With PET-MAD-S 1.6 in UPET 0.3.1, the minimum optical phonon frequency and formation energy were calculated for 15 crystals that contain bismuth. The table collects the results.

```json
[
  {"crystal": "LiInBiCl (P-6m2)", "min. optical phonon at Γ (cm⁻¹)": -193, "formation energy (eV/atom)": -0.428},
  {"crystal": "Ag3Bi2PSe6 (P-3m1)", "min. optical phonon at Γ (cm⁻¹)": -189, "formation energy (eV/atom)": -0.173},
  {"crystal": "Ge2BiSb3Se8 (C222)", "min. optical phonon at Γ (cm⁻¹)": -145, "formation energy (eV/atom)": -0.147},
  {"crystal": "LiTa2BiN4 (I-4m2)", "min. optical phonon at Γ (cm⁻¹)": -101, "formation energy (eV/atom)": -0.401},
  {"crystal": "BiSb3Te4Se2 (Imm2)", "min. optical phonon at Γ (cm⁻¹)": -28, "formation energy (eV/atom)": -0.021},
  {"crystal": "In3Au7Sn2Bi3 (P3m1)", "min. optical phonon at Γ (cm⁻¹)": 13, "formation energy (eV/atom)": -0.038},
  {"crystal": "Hg2GeSnBi3P (P1)", "min. optical phonon at Γ (cm⁻¹)": 17, "formation energy (eV/atom)": 0.127},
  {"crystal": "YBi2 (Cmce)", "min. optical phonon at Γ (cm⁻¹)": 18, "formation energy (eV/atom)": -0.675},
  {"crystal": "Li3In2Bi2 (C2/m)", "min. optical phonon at Γ (cm⁻¹)": 27, "formation energy (eV/atom)": -0.222},
  {"crystal": "GaInBiSb (R3m)", "min. optical phonon at Γ (cm⁻¹)": 37, "formation energy (eV/atom)": -0.110},
  {"crystal": "TaNb3Bi4 (Pmm2)", "min. optical phonon at Γ (cm⁻¹)": 42, "formation energy (eV/atom)": 0.269},
  {"crystal": "AlGa3Bi3P (Pmm2)", "min. optical phonon at Γ (cm⁻¹)": 43, "formation energy (eV/atom)": -0.088},
  {"crystal": "Ti4AlBiC2 (P-6m2)", "min. optical phonon at Γ (cm⁻¹)": 69, "formation energy (eV/atom)": -0.714},
  {"crystal": "BaLiBi (P-6m2)", "min. optical phonon at Γ (cm⁻¹)": 69, "formation energy (eV/atom)": -0.987},
  {"crystal": "Ga2BiN3 (Cm)", "min. optical phonon at Γ (cm⁻¹)": 75, "formation energy (eV/atom)": 0.006}
]
```

Sorting the entries by formation energy does not put them in any recognisable order of minimum optical phonon frequency.

In the phonon table, negative frequencies stand for imaginary ones. An imaginary frequency means the structure is not stable in this form.